Calculations with HSE06 in the unnamed plane-wave code gave effective electron mass and lattice parameter b for 7 crystals of space group P1. The table collects the results.

| crystal | electron mass (mₑ) | b (Å) |
|---|---|---|
| Zn2HgTe3 | 0.08 | 7.6944 |
| InCuTeS | 0.10 | 7.2302 |
| Zn2HgSe3 | 0.14 | 7.2128 |
| In4Cu4TeSe3S4 | 0.11 | 7.0443 |
| Zn2HgS3 | 0.19 | 6.8804 |
| ZnCu2GeTeSe3 | 0.11 | 5.7567 |
| AlTlCu2SeS3 | 0.17 | 5.5501 |

Where the lattice parameter b is larger, the effective electron mass is usually smaller. Compare Zn2HgSe3 with ZnCu2GeTeSe3. The lattice parameter b of Zn2HgSe3 is larger: 7.2128 Å against 5.7567 Å. The effective electron mass of Zn2HgSe3 is larger: 0.14 mₑ against 0.11 mₑ.